# Results for crystals that contain sodium: band gaps

Values of band gaps for 9 crystals that contain sodium are given below. They were calculated with FLEUR MaX-R8.1 at the LDA level. Structures were taken from an earlier relaxation with PBE. Mean atomic masses are given from the formula and are not calculation results.

```json
[
  {"crystal": "NaCl (rock salt)", "mean atomic mass (u)": 29.22, "band gap (eV)": 4.60},
  {"crystal": "NaCrSe2 (R-3m)", "mean atomic mass (u)": 58.23, "band gap (eV)": 0.57},
  {"crystal": "NaSrGa6 (P4/mmm)", "mean atomic mass (u)": 66.12, "band gap (eV)": 0.00},
  {"crystal": "Na4AgCl5 (Immm)", "mean atomic mass (u)": 37.71, "band gap (eV)": 2.38},
  {"crystal": "NaAuF4 (I4/mcm)", "mean atomic mass (u)": 49.33, "band gap (eV)": 1.94},
  {"crystal": "Na2TaNbO6 (R-3)", "mean atomic mass (u)": 41.58, "band gap (eV)": 2.20},
  {"crystal": "NaLi3H4 (Pmmm)", "mean atomic mass (u)": 5.98, "band gap (eV)": 2.98},
  {"crystal": "Na2Au (I4/mcm)", "mean atomic mass (u)": 80.98, "band gap (eV)": 0.00},
  {"crystal": "Na4Cd2CS2 (P4/mmm)", "mean atomic mass (u)": 43.66, "band gap (eV)": 0.00}
]
```

In most cases, the crystal with the larger band gap has the lower mean atomic mass. The tendency does not hold for NaCrSe2 and Na4Cd2CS2. Here NaCrSe2 has the larger band gap, 0.57 eV against 0.00 eV, but a higher mean atomic mass, 58.23 u against 43.66 u.